For 6 films with (110) faces, the surface energy, electron affinity and minimum direct gap were calculated with vdW-DF-C09, using SIESTA. The results are gathered in the table below.

```
crystal       crystal structure    film  surface energy (J/m²)  electron affinity (eV)  minimum direct gap (eV)
KH(110)               rock salt  15.9 Å                    0.4                     0.4                      2.9
MgZnO2(110)              P4/mmm   4.3 Å                    1.2                     3.2                      2.7
GaAs(110)           zinc blende   4.0 Å                    0.7                     3.6                      1.8
GaAgSe2(110)              I-42d   6.3 Å                    0.5                     4.3                      1.5
CdTe(110)           zinc blende  11.7 Å                    0.4                     3.8                      1.4
InSb(110)           zinc blende  11.5 Å                    0.5                     3.9                      0.6
```

The minimum direct gap and the surface energy seem to vary independently of each other in this table.